Results for crystals that contain germanium: volume per atom and formation energy

For this table we calculated the volume per atom and formation energy of 12 crystals that contain germanium, using revPBE as implemented in SIESTA.

\begin{tabular}{lrr}
\hline
crystal & volume per atom (Å³) & formation energy (eV/atom) \\
\hline
Mg8GeSn3 (Pm-3m) & 25.96 & -0.177 \\
Co3PdSi2Ge2 (Pm) & 13.62 & -0.283 \\
Co3PdSi3Ge (Pm) & 13.18 & -0.371 \\
TiGe (P4/nmm) & 17.22 & -0.388 \\
Co2Pt2Si3Ge (Pm) & 14.19 & -0.457 \\
Pd4Si3Ge (Pm) & 15.80 & -0.461 \\
Pt4Si3Ge (Pm) & 16.08 & -0.577 \\
TiGeO4 (F-43m) & 23.73 & -2.128 \\
TiGeO4 (Cmmm) & 10.56 & -2.217 \\
HfGeO4 (F-43m) & 26.40 & -2.259 \\
Zr2GeSnO8 (I-42m) & 11.57 & -2.389 \\
Ti2GeO6 (C222) & 19.52 & -2.459 \\
\hline
\end{tabular}

The volume per atom does not follow the formation energy in any obvious pattern within this set. TiGeO4 (Cmmm) and HfGeO4 have nearly the same formation energy (-2.217 eV/atom and -2.259 eV/atom), but their volumes per atom clearly differ: 10.56 Å³ against 26.40 Å³. If you split the table, the 3 crystals that contain cobalt come to a mean volume per atom of 13.66 Å³, compared with 18.54 Å³ for the rest. At the upper end of the volume per atom range is HfGeO4, with 26.40 Å³. At the lower end is TiGeO4 (Cmmm), with 10.56 Å³. The volumes come from revPBE, which usually puts them slightly above measured values. Densities are therefore slightly too low.